The table below gives the density of states near the Fermi level, density and volume per atom of 13 crystals of space group P4/mmm, calculated with LDA in VASP.

```
crystal    DOS within 0.2 eV of the Fermi level (states/eV per atom)  density (g/cm³)  volume per atom (Å³)
TiAl6Mo                                                         0.34             4.30                14.771
SrNbSO2                                                         0.26             5.20                15.616
NbAl5Ni4                                                        0.37             6.22                12.343
NiSi                                                            0.40             6.69                10.773
Ba2TiTaO6                                                       0.21             7.71                12.904
SrFe2PbO6                                                       0.33             7.81                10.686
TiGa2Ag                                                         0.43             8.13                15.077
Al3RhRu2                                                        0.59             8.25                12.943
Fe2SnPbO6                                                       0.53             8.49                10.442
Ru2SnPbO6                                                       0.96             8.85                11.705
HfTa2Fe                                                         0.88            15.33                16.143
NbW3                                                            0.38            16.91                15.816
TaRhW2                                                          1.00            17.46                15.492
```

If we sort the table by density of states near the Fermi level, TaRhW2 comes out on top with 1.00 states/eV per atom and Ba2TiTaO6 at the bottom with 0.21 states/eV per atom. As a rule, the crystals with a higher density of states near the Fermi level also have a higher density, though the rule is not strict. The tendency does not hold everywhere. Take Al3RhRu2 and NbW3: Al3RhRu2 has the higher density of states near the Fermi level, 0.59 states/eV per atom against 0.38 states/eV per atom, but its density of 8.25 g/cm³ is lower than the 16.91 g/cm³ of NbW3. The 3 crystals that contain titanium have a mean density of states near the Fermi level of 0.33 states/eV per atom. For the others the mean is 0.57 states/eV per atom.